**Comparison of crystals of space group I-4m2 by minimum optical phonon frequency and band gap**

Calculated values of minimum optical phonon frequency and band gap for 10 crystals of space group I-4m2 are collected in the table. All calculations used LDA and were run in SIESTA 5.4.2.

```
crystal     min. optical phonon at Γ (cm⁻¹)  band gap (eV)
SiGe2                                    79            0.5
AlGa2SbAs2                               58            0.3
AlGa2Sb3                                 54            0.4
Ge2Pb3C                                  25            0.0
Zn2CdTe3                                 29            1.1
In3SbAs2                                 42            0.0
AlGa2As2N                                72            0.0
Al3AsN2                                 132            0.0
BaNiAgP2                                 74            0.0
YSc2InN4                                142            0.6
```

Averaged over the 4 crystals that contain arsenic, the band gap is 0.1 eV, against 0.4 eV for the rest. Across the table, the band gap varies without evident dependence on the minimum optical phonon frequency.